## Data set of defect formation energy and maximum shift of a host atom for point defects in crystals that contain aluminium

The table below contains 14 point defects in crystals that contain aluminium. For each of them it gives the defect formation energy and maximum shift of a host atom, which were calculated with PBEsol using VASP.

| crystal | crystal structure | defect | defect formation energy (eV) | max. shift of a host atom (Å) |
|---|---|---|---|---|
| AlFeBi2O6 | R3 | Al-on-Bi antisite (site 2 of 2), cell of 40 atoms | -2.197 | 0.46 |
| Al2GaIn3Sb6 | P-4m2 | Al vacancy, cell of 23 atoms | 2.174 | 0.38 |
| Al2Ru | Fddd | Li interstitial, cell of 25 atoms | 4.489 | 0.32 |
| Al2GaIn2N5 | R3m | In-on-Al antisite (site 1 of 2), cell of 30 atoms | 2.691 | 0.22 |
| Al5SbAs3P | Cm | Al interstitial, cell of 31 atoms | 2.609 | 0.20 |
| AlGaInN3 | P3m1 | In vacancy (site 2 of 2), cell of 35 atoms | 5.712 | 0.18 |
| Al5As3P2 | Imm2 | Al-on-As antisite (site 2 of 2), cell of 30 atoms | 3.873 | 0.16 |
| AlSnHN2 | P-6m2 | H vacancy, cell of 29 atoms | 0.483 | 0.15 |
| Al5CuMo2 | P4/mmm | B interstitial, cell of 33 atoms | 0.764 | 0.15 |
| Al9CuAg2 | P4/mmm | B interstitial, cell of 25 atoms | 0.709 | 0.12 |
| MnAlFe2 | Immm | Al vacancy, +0.75% biaxial strain in the (100) plane, cell of 31 atoms | 4.257 | 0.11 |
| Ta2Al12WMo | Pmmm | Al vacancy (site 2 of 6), cell of 31 atoms | 1.155 | 0.09 |
| AlPt3 | I4/mcm | Pt vacancy (site 1 of 2), cell of 31 atoms | 2.055 | 0.06 |
| AlIn2Sb2As | P3m1 | As-on-In antisite (next to 4 Sb), cell of 24 atoms | 1.090 | 0.03 |

The defect formation energy does not follow the maximum shift of a host atom in any clear way here. The largest maximum shift of a host atom in the table belongs to the Al-on-Bi antisite in AlFeBi2O6, at 0.46 Å. The smallest belongs to the As-on-In antisite in AlIn2Sb2As, at 0.03 Å.

All defects are treated as neutral. Their energies refer to atoms exchanged with the pure elements.